Crystals that contain potassium: calculated minimum direct gap and density

The entries of the following table give the minimum direct gap and density of 14 crystals that contain potassium, as computed with TPSS in VASP 6.6.1.

```
crystal          structure  minimum direct gap (eV)  density (g/cm³)
KMgF3     cubic perovskite                    7.751            3.075
Rb2KAlF6             Fm-3m                    6.936            3.406
KCdF3     cubic perovskite                    4.906            3.930
KYO2                  R-3m                    4.399            4.084
KYS2                  R-3m                    3.176            3.049
KLaTiO4             P4/nmm                    2.639            4.766
KNbO3                 P4mm                    2.288            4.448
KLaTi2O6              Amm2                    2.113            5.074
KBiS2                 R-3m                    1.901            4.673
KYMgN2               P-4m2                    1.615            2.718
KSbS2                 R-3m                    1.489            3.523
K2PtBr6              Fm-3m                    1.388            4.177
K2Mg2SbP              P4mm                    1.310            2.664
K2PtI6               Fm-3m                    0.593            4.616
```

Neither a rising nor a falling tendency of the density with the minimum direct gap can be made out in these data. Among all entries, the largest minimum direct gap is found for KMgF3 and the smallest minimum direct gap for K2PtI6, with values of 7.751 eV and 0.593 eV respectively. For the 3 crystals that contain fluorine, the minimum direct gap averages 6.531 eV. The remaining entries average 2.083 eV.